Calculated transverse speed of sound, effective hole mass and formation energy of crystals of space group R3 that contain phosphorus

The table that follows reports the transverse speed of sound, effective hole mass and formation energy of 6 crystals of space group R3 that contain phosphorus, each calculated with PBEsol in VASP.

```
crystal    transverse speed of sound (km/s)  hole mass (mₑ)  formation energy (eV/atom)
Li2TaPO6                              4.754            2.26                       -2.44
CsCdP3O6                              2.295            1.09                       -1.78
SiBPN4                                5.883            1.14                       -0.96
B6PN5                                 9.360            1.21                       -0.87
AlGa4InP6                             3.402            0.27                       -0.38
Au6AsPS6                              1.109            0.92                       -0.05
```

The highest transverse speed of sound in the table belongs to B6PN5 (9.360 km/s), and the lowest belongs to Au6AsPS6 (1.109 km/s). The effective hole mass and the transverse speed of sound largely move together, so a larger effective hole mass mostly comes with a higher transverse speed of sound. An exception is Li2TaPO6: its effective hole mass is larger than that of SiBPN4 (2.26 mₑ against 1.14 mₑ), yet its transverse speed of sound is lower (4.754 km/s against 5.883 km/s).